Table of lattice parameter c, mean nearest-neighbour distance and density, calculated with MACE-MPA-0 in MACE, covering 18 crystals with the rutile structure. The mean atomic mass is not a calculated result but follows from the formula.

| crystal | c (Å) | mean nearest-neighbour distance (Å) | density (g/cm³) | mean atomic mass (u) |
|---|---|---|---|---|
| RuS2 | 3.68 | 2.3178 | 5.2 | 55.1 |
| W2N | 2.95 | 2.0734 | 16.7 | 127.2 |
| SrCl2 | 4.49 | 2.9266 | 2.5 | 52.8 |
| IrO2 | 3.20 | 1.9823 | 11.2 | 74.7 |
| MgC2 | 5.01 | 1.5486 | 2.1 | 16.1 |
| SnO2 | 3.23 | 2.0861 | 6.7 | 50.2 |
| ZnF2 | 3.18 | 2.0708 | 4.7 | 34.5 |
| NbO2 | 2.95 | 2.0248 | 5.7 | 41.6 |
| SiO2 | 2.70 | 1.7791 | 4.1 | 20.0 |
| PbO2 | 3.42 | 2.2029 | 8.9 | 79.7 |
| GeO2 | 2.91 | 1.8992 | 6.0 | 34.9 |
| OsSe2 | 3.87 | 2.4644 | 9.3 | 116.1 |
| Ti2N | 3.02 | 2.0717 | 4.9 | 36.6 |
| RuSe2 | 3.89 | 2.4459 | 7.0 | 86.3 |
| PbCl2 | 4.50 | 2.9281 | 4.4 | 92.7 |
| SnS2 | 3.81 | 2.5350 | 4.2 | 60.9 |
| CeO2 | 3.57 | 2.2534 | 6.0 | 57.4 |
| FeF2 | 3.34 | 2.0666 | 4.0 | 31.3 |

Range of mean nearest-neighbour distance: from 1.5486 Å for MgC2 up to 2.9281 Å for PbCl2. There is a general tendency here for a larger mean nearest-neighbour distance to go with a higher mean atomic mass. The trend fails for SrCl2 and W2N. Although the mean nearest-neighbour distance of SrCl2 is larger (2.9266 Å, against 2.0734 Å), its mean atomic mass is lower, at 52.8 u against 127.2 u. Moving one element down its group gives SiO2 1.7791 Å, GeO2 1.8992 Å, SnO2 2.0861 Å, PbO2 2.2029 Å, a rise in the mean nearest-neighbour distance at every step. For W2N and FeF2 the mean nearest-neighbour distance is almost equal (2.0734 Å, 2.0666 Å), while the mean atomic mass is 127.2 u for the first and 31.3 u for the second.